# Table of maximum atomic spin moment and density of states near the Fermi level: films with (10-11) faces

The table below lists the maximum atomic spin moment and density of states near the Fermi level of 7 films with (10-11) faces, as calculated with HSE06 in the unnamed plane-wave code. The geometries were not relaxed with the method used here but beforehand with PBEsol.

```
crystal           crystal structure                     film  max. spin moment of an atom (μB)  DOS within 0.2 eV of the Fermi level (states/eV per atom)
Ni(10-11)                      R-3m                   10.5 Å                             1.136                                                      0.276
CrB2(10-11)                  P6/mmm                    3.9 Å                             1.984                                                      0.186
Fe4GeSn3(10-11)                   –   8 Å, Ge at the surface                             2.931                                                      0.265
FeSn(10-11)                       –   8 Å, Sn at the surface                             2.981                                                      0.284
InFe4Sn3(10-11)                   –   8 Å, In at the surface                             2.997                                                      0.336
Fe4Sn3Pb(10-11)                   –   8 Å, Pb at the surface                             3.005                                                      0.288
Mn2Al3B10(10-11)                  –  10 Å, Mn at the surface                             3.746                                                      0.123
```

Looking down the column for maximum atomic spin moment, we find the largest value for Mn2Al3B10(10-11) (3.746 μB) and the smallest for Ni(10-11) (1.136 μB). There is no obvious connection here between maximum atomic spin moment and density of states near the Fermi level.